Calculated minimum direct gaps for crystals that contain silicon

For 18 crystals that contain silicon I calculated the minimum direct gaps with HSEsol, using VASP, and collected the results in the table below. Before these calculations, the structures had been relaxed with a different method, PBE. The mean atomic mass column needs no calculation at all, since the formula fixes it.

| crystal | minimum direct gap (eV) | mean atomic mass (u) |
|---|---|---|
| Si3Ge7 (R3m) | 1.07 | 59 |
| MgSiN2 (P3m1) | 2.73 | 20 |
| CrSi2 (P6_422) | 1.56 | 36 |
| SiO2 (Pna2_1) | 7.36 | 20 |
| BaSi3GeO9 (P-6c2) | 5.87 | 31 |
| ZrSi2O6 (C222) | 6.86 | 27 |
| K2CdSiSe4 (I-4) | 2.83 | 67 |
| SiO2 (P4_2/mnm) | 7.08 | 20 |
| W2MoSi6 (C222) | 0.99 | 70 |
| Si4Ge3Sn (Pm) | 0.36 | 56 |
| Si3Sn (P-4m2) | 1.03 | 51 |
| TiSiO4 (C2) | 5.52 | 23 |
| SiGe (P-3m1) | 0.61 | 50 |
| ZrSiO4 (Pmc2_1) | 6.44 | 31 |
| SiGe3 (P6_3mc) | 0.69 | 61 |
| W2MoSi4Ge2 (C2) | 0.82 | 80 |
| BaZrSi3O9 (P-6c2) | 6.43 | 33 |
| Si2Ge3Sn7 (P3m1) | 0.15 | 92 |

Looking down the columns, crystals with a higher mean atomic mass usually show a smaller minimum direct gap. K2CdSiSe4 and SiGe go against the trend. The mean atomic mass is higher for K2CdSiSe4 (67 u versus 50 u), but the minimum direct gap of K2CdSiSe4 (2.83 eV) is larger than that of SiGe (0.61 eV).